The table lists the density, band gap and volume per atom of 9 crystals that contain fluorine, calculated with PW91 in SIESTA. The column of mean atomic mass depends only on the formula of each crystal, not on the calculations.

| crystal | structure | density (g/cm³) | band gap (eV) | mean atomic mass (u) | volume per atom (Å³) |
|---|---|---|---|---|---|
| Au4NF | P-43m | 11.792 | 0.000 | 137 | 19.266 |
| Cs3Cd2PbF9 | P-3m1 | 5.499 | 3.283 | 67 | 20.165 |
| Cs2CaHgF6 | Fm-3m | 5.293 | 3.707 | 62 | 19.464 |
| CsRbCd2F6 | Fm-3m | 5.008 | 3.268 | 56 | 18.477 |
| Cs2CuF6 | Fm-3m | 4.063 | 0.000 | 49 | 20.132 |
| CsSbF6 | R-3 | 4.000 | 4.424 | 46 | 19.128 |
| Rb2SnF6 | P-3m1 | 4.145 | 4.809 | 45 | 17.968 |
| MnF2 | rutile | 3.873 | 1.474 | 31 | 13.281 |
| LiZnAlF6 | P312 | 3.754 | 5.819 | 24 | 10.482 |

Where the volume per atom is larger, the mean atomic mass is mostly higher too. Contrary to this tendency, the mean atomic mass of Cs2CuF6 (49 u) is lower than that of Au4NF (137 u), even though the volume per atom of Cs2CuF6 (20.132 Å³) is larger than that of Au4NF (19.266 Å³). Among the crystals, the 5 that contain caesium average 19.473 Å³ in volume per atom, against 15.249 Å³ for the remainder.